Calculations with PBEsol in SIESTA supplied the density of states near the Fermi level and work function shown below for 6 films with (311) faces. The crystal structures had previously been relaxed with r2SCAN.

```
crystal     crystal structure    film  DOS within 0.2 eV of the Fermi level (states/eV per atom)  work function (eV)
GaFe3(311)         Cu3Au type   6.5 Å                                                      0.831               4.114
InPt3(311)         Cu3Au type   3.6 Å                                                      0.831               4.718
NiSi2(311)           fluorite  19.5 Å                                                      0.260               4.787
Cu3Pt(311)         Cu3Au type   4.4 Å                                                      0.382               4.912
Al2Pt(311)       antifluorite  14.2 Å                                                      0.430               4.187
Pt(311)                   fcc   3.5 Å                                                      1.859               5.366
```

The density of states near the Fermi level ranges from 0.260 states/eV per atom for NiSi2(311) to 1.859 states/eV per atom for Pt(311). Sorting the crystals by density of states near the Fermi level leaves the work function without any clear pattern.